### Table of volume per atom and formation energy: crystals of space group Cmcm

For 7 crystals of space group Cmcm, the volume per atom and formation energy given here were computed at the LDA level using VASP. Of the quantities listed, the mean atomic mass is the one determined by the formula and not by the calculations.

| crystal | mean atomic mass (u) | volume per atom (Å³) | formation energy (eV/atom) |
|---|---|---|---|
| VMnO4 | 28 | 10.503 | -2.31 |
| WSiSn | 110 | 16.107 | 0.12 |
| LaSi6 | 44 | 18.034 | -0.20 |
| EuSi6 | 46 | 17.861 | -0.19 |
| Ni2Pt | 104 | 11.761 | -0.06 |
| CuAgS | 68 | 16.969 | -0.14 |
| CoNi2Si6 | 38 | 12.519 | -0.55 |

The ranking by mean atomic mass and the ranking by formation energy coincide without exception.